For this report I calculated the elastic constant C44, transverse speed of sound and maximum zone-centre phonon frequency without LO shift of 9 crystals that contain copper, using EAM in LAMMPS, and the results are gathered in the table below.

```
crystal,C44 (GPa),transverse speed of sound (km/s),"max. phonon at Γ, no LO shift (cm⁻¹)"
Co3Cu (P-6m2),57,2.69,310
CoNi3Cu4 (R3m),59,2.79,304
CoNi2Cu2 (R-3m),59,2.79,298
TiCu (P3m1),36,2.32,282
Al2Cu3Ag (P3m1),28,2.12,277
Co2Cu2Ag (R3m),34,2.08,274
CoCu2Ag (R-3m),29,1.93,267
FeCu (R-3m),31,2.03,267
CuPd3 (I4/mmm),75,2.09,224
```

If the table is split into the 3 crystals that contain silver and the remainder, the mean transverse speed of sound is 2.04 km/s for the first group and 2.45 km/s for the second. There is a general tendency for the transverse speed of sound to be higher where the maximum zone-centre phonon frequency without LO shift is higher. One exception concerns Co3Cu and CoNi2Cu2. The maximum zone-centre phonon frequency without LO shift is higher for Co3Cu (310 cm⁻¹) than for CoNi2Cu2 (298 cm⁻¹), while the transverse speed of sound of Co3Cu, at 2.69 km/s, is lower than that of CoNi2Cu2, at 2.79 km/s.